Worked example: distance to the site's neighbours, change in volume per atom and substitution energy of point defects in crystals that contain selenium

We start from 14 point defects in crystals that contain selenium. For each of them the table gives the distance to the site's neighbours, change in volume per atom and substitution energy, calculated at the MACE-MPA-0+D3(BJ) level with MACE 0.3.16.

```
crystal      crystal structure                                                             defect  mean distance to neighbours (Å)  change in volume (%)  substitution energy (eV)
InSe                     P-6m2                                          B-doped, cell of 32 atoms                             2.22                -1.472                      4.28
W2SeS3                    P3m1  V-doped, +1% biaxial strain in the (0001) plane, cell of 24 atoms                             2.38                -0.154                      0.06
Ga3InSe4                  P3m1                                         Si-doped, cell of 32 atoms                             2.39                -1.946                      0.35
MoSeS                       Cm                                          P-doped, cell of 24 atoms                             2.41                -0.523                      1.66
Cu2ZnSnSe4                 I-4                                         Al-doped, cell of 32 atoms                             2.41                -1.567                     -1.13
MoSe2                 P6_3/mmc                                         Mg-doped, cell of 24 atoms                             2.59                 0.486                      1.59
Mo4SeS7                     Pm                                         Bi-doped, cell of 24 atoms                             2.64                 3.022                      5.98
Ga2Se3                  I4_1md                                         Sb-doped, cell of 40 atoms                             2.68                 0.875                      1.68
GaInSeS                   P3m1                                         Cl-doped, cell of 32 atoms                             2.69                -0.194                     -0.34
WSe2                  P6_3/mmc                                         Sb-doped, cell of 24 atoms                             2.69                 3.015                      3.07
Mo4Se3S5                  P3m1                                         Sb-doped, cell of 36 atoms                             2.74                 1.153                      2.12
WMoSe2S2                  P3m1                                          I-doped, cell of 24 atoms                             2.76                 3.060                      0.84
Sn2SeS3                   Imm2                                         Cl-doped, cell of 24 atoms                             2.78                 0.690                     -0.83
SbAs3Te3Se3                 P1                                         Hf-doped, cell of 30 atoms                             2.79                 2.038                     -2.69
```

The change in volume per atom ranges from -1.946 % for Si-doped Ga3InSe4 to 3.060 % for I-doped WMoSe2S2. Compare the change in volume per atom with the distance to the site's neighbours: where one is larger, the other is usually larger too.

A counterexample is found in Bi-doped Mo4SeS7 and Cl-doped Sn2SeS3: 3.022 % against 0.690 % in change in volume per atom, so Bi-doped Mo4SeS7 has the larger change in volume per atom, but 2.64 Å against 2.78 Å in distance to the site's neighbours, so its distance to the site's neighbours is smaller. Averaged over the 3 crystals that contain indium, the change in volume per atom is -1.204 %. For the remaining crystals the average is 1.100 %. The defects are neutral, and their energies are for atoms exchanged with the pure elements.